Here we collect calculated values of the maximum shift of a host atom, defect formation energy and outward shift of the neighbours for 9 carbon vacancies. Every value comes from PET-OMAD-S calculations run in UPET 0.3.1.

| crystal | crystal structure | defect | max. shift of a host atom (Å) | defect formation energy (eV) | mean outward shift of neighbours (Å) |
|---|---|---|---|---|---|
| HfTa2NbC4 | C2/m | C vacancy (next to 1 Hf, 2 Nb and 3 Ta), cell of 31 atoms | 0.11 | 0.62 | 0.086 |
| YC6 | P6_3/mmc | C vacancy, cell of 41 atoms | 1.01 | 2.05 | 0.070 |
| Ti2InC | P6_3/mmc | C vacancy, cell of 31 atoms | 0.06 | 3.30 | 0.057 |
| TiMoC | P3m1 | C vacancy, cell of 26 atoms | 0.10 | 2.37 | 0.043 |
| Zr2CN | Pmmm | C vacancy, +3% biaxial strain in the (100) plane, cell of 31 atoms | 0.12 | 1.39 | 0.097 |
| Ti2Ta2NbC5 | C2/m | C vacancy (next to 1 Nb, 2 Ta and 3 Ti), cell of 29 atoms | 0.11 | 0.64 | 0.098 |
| Hf5Si2C3 | R-3m | C vacancy (site 2 of 2), cell of 29 atoms | 0.21 | 3.01 | 0.099 |
| TaNbC | P3m1 | C vacancy, cell of 26 atoms | 0.07 | 2.54 | 0.058 |
| Ti2CO | R-3m | C vacancy, cell of 27 atoms | 0.06 | 2.29 | 0.060 |

As a general trend, a crystal with a larger outward shift of the neighbours tends to have a larger maximum shift of a host atom too. Compare the C vacancy in Ti2Ta2NbC5 with the C vacancy in YC6. The outward shift of the neighbours is 0.098 Å for the C vacancy in Ti2Ta2NbC5 and 0.070 Å for the C vacancy in YC6, so the C vacancy in Ti2Ta2NbC5 has the larger outward shift of the neighbours, but its maximum shift of a host atom is smaller: 0.11 Å against 1.01 Å. The energies below are for neutral defects, where atoms are exchanged with the pure elements.